For 13 crystals of four elements, the band gaps were calculated in GPAW 26.7.0 with PBE0@PBE, and the table collects the results. The geometries used here came from an earlier relaxation with PBE. Unlike the other columns, the mean atomic mass was fixed by the formula alone.

```
crystal             mean atomic mass (u)  band gap (eV)
Pb8Te3Se3S2 (Pm)                  146.34          1.756
MgCd3Te2Se2 (P3m1)                 96.83          1.823
Cd6TeSe2S3 (P31m)                  88.02          2.015
Ba2LaTaO6 (R-3)                    69.05          6.097
ZnAg2SnO4 (C2/m)                   57.98          2.143
Zn2GeSnS6 (R3)                     51.45          1.306
NaZr2BiO6 (Fm-3m)                  51.04          2.937
K2NbSbO6 (Fm-3m)                   38.89          4.584
Li2TaNbO6 (P4/mmm)                 38.37          4.089
KNaZn2F6 (Fm-3m)                   30.68          6.747
KLi2AgF4 (I-4)                     29.61          5.414
CaLiAlF6 (P-31m)                   20.89          5.338
K2SnH6O6 (R-3)                     19.93          6.156
```

Where the band gap was larger, the mean atomic mass was usually lower. A counterexample was Ba2LaTaO6 compared with Li2TaNbO6. Its band gap of 6.097 eV exceeded the 4.089 eV of Li2TaNbO6, but its mean atomic mass of 69.05 u was higher than the 38.37 u of Li2TaNbO6. For the crystals that contain sulfur, 3 in all, the mean band gap came to 1.692 eV. The others averaged 4.533 eV.